The minimum direct gaps of crystals that contain nitrogen

Here are the minimum direct gaps I calculated for 11 crystals that contain nitrogen, using GFN1-xTB as implemented in tblite. Unlike the other columns, the mean atomic mass was not calculated but simply taken from the formula.

```
crystal      structure  mean atomic mass (u)  minimum direct gap (eV)
Si2PbN4          I-42d                    46                      1.5
ZrSi4GeN8        F-43m                    28                      2.0
GaB3P2N2           R3m                    24                      0.6
GaB7P4N4          Pmm2                    20                      0.5
GaB5P2N4          Amm2                    20                      0.8
B7SbN8              Cm                    19                      1.7
AlB5P2N4            Cm                    17                      0.3
AlB3PN3           Imm2                    17                      1.8
AlB5PN5             Cm                    15                      0.2
B4PN3             Imm2                    15                      1.1
BN         zinc blende                    12                      9.9
```

BN comes out with the largest minimum direct gap in the table (9.9 eV), and AlB5PN5 with the smallest minimum direct gap (0.2 eV). As far as this table goes, the minimum direct gap shows no clear dependence on the mean atomic mass. Among the crystals that contain phosphorus, of which there are 7, the mean minimum direct gap comes to 0.8 eV. The other crystals have a mean of 3.8 eV.